Using UPET 0.3.1 with PET-MAD-S 1.6, the distance to the site's neighbours and change in volume per atom were calculated for 7 point defects in crystals that contain germanium. The table shows the results.

```
crystal    crystal structure                                               defect  mean distance to neighbours (Å)  change in volume (%)
Ba2Ge                   Pnma                                             6.25% Sr                             3.29                -0.857
Ge3Sn                  P-6m2                                               25% Bi                             2.86                 2.844
MoSiGe                  I4mm                           Bi-doped, cell of 27 atoms                             2.78                 4.111
Si7Ge                   Amm2                           Bi-doped, cell of 32 atoms                             2.62                 1.998
LaPt2SiGe             P4/nmm                                               25% Ir                             2.54                -1.493
BaGaGeH                   Cm  16.7% La, +4.5% biaxial strain in the (11-20) plane                             2.42                -0.873
SiGe                     R3m                                              6.25% C                             2.06                -4.037
```

The distance to the site's neighbours ranges from 2.06 Å for SiGe with 6.25% C to 3.29 Å for Ba2Ge with 6.25% Sr. In most cases, a crystal with a larger change in volume per atom also has a larger distance to the site's neighbours.

Bi-doped MoSiGe goes against this tendency. Its change in volume per atom is larger than that of Ba2Ge with 6.25% Sr (4.111 % against -0.857 %), yet its distance to the site's neighbours, 2.78 Å, is smaller than the 3.29 Å of Ba2Ge with 6.25% Sr. Although Ba2Ge with 6.25% Sr and BaGaGeH with 16.7% La match closely in change in volume per atom, at -0.857 % and -0.873 %, their distance to the site's neighbours is clearly different, 3.29 Å against 2.42 Å. Grouping the crystals helps here: the 4 that contain silicon have a mean distance to the site's neighbours of 2.50 Å, the rest a mean of 2.86 Å.